# Results for crystals that contain oxygen: effective hole mass and minimum direct gap

Using Quantum ESPRESSO at the r2SCAN level, we calculated the effective hole mass and minimum direct gap of 7 crystals that contain oxygen. The values are listed below. Before these calculations, all structures were relaxed using PBEsol. The mean atomic mass needs no calculation, since it follows from the formula alone.

| crystal | structure | hole mass (mₑ) | mean atomic mass (u) | minimum direct gap (eV) |
|---|---|---|---|---|
| BaPO3 | P2_1/c | 3.03 | 43.26 | 5.76 |
| YScSi2O7 | C2 | 2.42 | 27.46 | 5.61 |
| LiO | P-62m | 1.46 | 11.47 | 3.44 |
| Li2La2Ti3O10 | I4/mmm | 1.38 | 35.02 | 2.80 |
| TaVP2O10 | Amm2 | 1.25 | 32.42 | 2.26 |
| BaSrTi2O6 | P4mm | 1.20 | 41.67 | 2.80 |
| ZnO | rock salt | 0.78 | 40.69 | 2.93 |

The largest minimum direct gap here is that of BaPO3, 5.76 eV, and the smallest is found for TaVP2O10, 2.26 eV. The minimum direct gap and the effective hole mass broadly move together. A crystal with a larger minimum direct gap will usually have a larger effective hole mass, though not always. ZnO and TaVP2O10 go against this tendency. The minimum direct gap is larger for ZnO (2.93 eV) than for TaVP2O10 (2.26 eV), whereas the effective hole mass of ZnO, 0.78 mₑ, is smaller than that of TaVP2O10, 1.25 mₑ. Not all of these crystals are necessarily obtainable in practice. Some exist only on paper, and calculations like these cannot settle the question.